Table of ionisation energy, electron affinity and band gap for films that contain oxygen

I calculated the ionisation energy, electron affinity and band gap of 8 films that contain oxygen with WC, using SIESTA, and collect the results in the table below. I took the crystal structures from earlier relaxations performed with PBE.

<table>
<tr><th>crystal</th><th>crystal structure</th><th>film</th><th>ionisation energy (eV)</th><th>electron affinity (eV)</th><th>band gap (eV)</th></tr>
<tr><td>ZrO2(100)</td><td>P4_2/nmc</td><td>9.1 Å</td><td>5.0</td><td>2.2</td><td>2.8</td></tr>
<tr><td>In2WO6(001)</td><td>P4_2/mnm</td><td>4.8 Å</td><td>5.0</td><td>4.3</td><td>0.8</td></tr>
<tr><td>Mg2ZnCdO4(010)</td><td>Cm</td><td>5.1 Å</td><td>5.3</td><td>3.6</td><td>1.7</td></tr>
<tr><td>KCaCO3F(11-20)</td><td>P-6m2</td><td>7.7 Å</td><td>5.4</td><td>1.2</td><td>4.2</td></tr>
<tr><td>TiO2(001)</td><td>Pnma</td><td>13.6 Å</td><td>6.3</td><td>3.9</td><td>2.4</td></tr>
<tr><td>AlGaO3(0001)</td><td>R-3</td><td>13.4 Å</td><td>6.6</td><td>3.1</td><td>3.5</td></tr>
<tr><td>LaNbSi2O8(100)</td><td>I-4m2</td><td>6.9 Å</td><td>7.2</td><td>4.7</td><td>2.4</td></tr>
<tr><td>SiGeO4(100)</td><td>Cmmm</td><td>9.2 Å</td><td>7.8</td><td>5.6</td><td>2.2</td></tr>
</table>

At 5.6 eV, the electron affinity of SiGeO4(100) is the largest in the table. The smallest electron affinity, 1.2 eV, belongs to KCaCO3F(11-20). Crystals with a larger band gap tend to have a smaller electron affinity, although the trend is not strict.

The trend breaks down for LaNbSi2O8(100) relative to Mg2ZnCdO4(010). Its band gap is larger, at 2.4 eV against 1.7 eV, but its electron affinity is larger, at 4.7 eV against 3.6 eV. I also find the opposite behaviour for SiGeO4(100) and In2WO6(001), where the larger band gap belongs to SiGeO4(100) (2.2 eV, compared with 0.8 eV for In2WO6(001)) but the electron affinity of SiGeO4(100), 5.6 eV, is larger than the 4.3 eV obtained for In2WO6(001).